**Density of states near the Fermi level, maximum shift of a host atom and defect formation energy of point defects in crystals that contain silicon**

The table lists the density of states near the Fermi level, maximum shift of a host atom and defect formation energy of 15 point defects in crystals that contain silicon, calculated with PBEsol in VASP 6.6.1.

```
crystal      crystal structure                                                      defect  DOS within 0.4 eV of the Fermi level (states/eV per atom)  max. shift of a host atom (Å)  defect formation energy (eV)
W2Mo2Si5Ge3                 Pm        Mo vacancy (next to 5 Ge and 5 Si), cell of 23 atoms                                                      0.165                            0.1                          3.01
Ir2RuSi6                 P-3m1  Si vacancy (next to 1 Ir, 3 Ru and 6 Si), cell of 35 atoms                                                      0.438                            0.3                          1.36
Si5C3                       Pm                   C vacancy (site 2 of 3), cell of 31 atoms                                                      0.152                            1.0                          0.24
YRu2Si2                 I4/mmm                                Ru vacancy, cell of 24 atoms                                                      0.557                            0.1                          2.50
Ti3Co3Si2Ge              P-62m                         Ge-on-Si antisite, cell of 27 atoms                                                      0.731                            0.1                          0.52
Hf2PtIrSi2              Pmc2_1                  Si vacancy (site 2 of 2), cell of 23 atoms                                                      0.503                            0.2                          3.16
TiNbMoSi6                   P2                         Mo-on-Ti antisite, cell of 36 atoms                                                      0.329                            0.0                          0.45
WMoSi4                  P2_1/m   Si vacancy (next to 3 Mo, 5 Si and 2 W), cell of 23 atoms                                                      0.383                            0.1                          3.21
WSiGe                     Cmcm                                 W vacancy, cell of 35 atoms                                                      0.166                            0.2                          2.17
SiPb3C2                      –   Si-on-Pb antisite (next to 1 Si), sheet, cell of 24 atoms                                                      0.326                            0.4                          0.90
CoNiSi4                   Pmmn                                Ni vacancy, cell of 23 atoms                                                      0.242                            0.1                          2.56
TiNiSi4                   R-3m                  Si vacancy (7-fold site), cell of 23 atoms                                                      0.435                            0.1                          1.80
SiGe2Sn                    R3m           Ge-on-Si antisite (site 2 of 2), cell of 32 atoms                                                      0.090                            0.0                         −0.13
Co3NiSi8                  R-3m           Co-on-Si antisite (site 4 of 4), cell of 36 atoms                                                      0.355                            0.1                          1.28
CoNi3Si8                I4/mmm           Si-on-Ni antisite (site 1 of 2), cell of 24 atoms                                                      0.286                            0.1                          3.42
```

Density of states near the Fermi level ranges from 0.090 states/eV per atom for the Ge-on-Si antisite in SiGe2Sn to 0.731 states/eV per atom for the Ge-on-Si antisite in Ti3Co3Si2Ge. Sorting by density of states near the Fermi level gives no recognisable order in defect formation energy.